Table of basal-plane Drude plasma energy and basal-plane product of resistivity and mean free path for elemental crystals

The table lists basal-plane Drude plasma energy and basal-plane product of resistivity and mean free path for 8 elemental crystals. All values are calculated with WC in FLEUR. Geometries come from a relaxation with PBEsol.

```json
[
  {"crystal": "In (I4/mmm)", "basal-plane Drude plasma energy (eV)": 10.830, "basal-plane product of resistivity and mean free path (×10⁻¹⁶ Ω m²)": 6.7},
  {"crystal": "Au (I4/mmm)", "basal-plane Drude plasma energy (eV)": 8.939, "basal-plane product of resistivity and mean free path (×10⁻¹⁶ Ω m²)": 8.3},
  {"crystal": "Os (hcp)", "basal-plane Drude plasma energy (eV)": 8.105, "basal-plane product of resistivity and mean free path (×10⁻¹⁶ Ω m²)": 6.4},
  {"crystal": "Tl (hcp)", "basal-plane Drude plasma energy (eV)": 7.250, "basal-plane product of resistivity and mean free path (×10⁻¹⁶ Ω m²)": 12.4},
  {"crystal": "Re (hcp)", "basal-plane Drude plasma energy (eV)": 7.155, "basal-plane product of resistivity and mean free path (×10⁻¹⁶ Ω m²)": 6.8},
  {"crystal": "Li (hcp)", "basal-plane Drude plasma energy (eV)": 6.551, "basal-plane product of resistivity and mean free path (×10⁻¹⁶ Ω m²)": 9.4},
  {"crystal": "Hf (hcp)", "basal-plane Drude plasma energy (eV)": 4.152, "basal-plane product of resistivity and mean free path (×10⁻¹⁶ Ω m²)": 15.1},
  {"crystal": "Ti (hcp)", "basal-plane Drude plasma energy (eV)": 3.891, "basal-plane product of resistivity and mean free path (×10⁻¹⁶ Ω m²)": 12.4}
]
```

On the whole, the higher the basal-plane Drude plasma energy, the smaller the basal-plane product of resistivity and mean free path. Tl and Li go against this. Tl has the higher basal-plane Drude plasma energy (7.250 eV against 6.551 eV) but a larger basal-plane product of resistivity and mean free path (12.4 ×10⁻¹⁶ Ω m² against 9.4 ×10⁻¹⁶ Ω m²). The highest basal-plane Drude plasma energy belongs to In at 10.830 eV, the lowest basal-plane Drude plasma energy to Ti at 3.891 eV. Basal-plane Drude plasma energy hardly separates Tl and Re (7.250 eV, 7.155 eV), but basal-plane product of resistivity and mean free path does (12.4 ×10⁻¹⁶ Ω m², 6.8 ×10⁻¹⁶ Ω m²).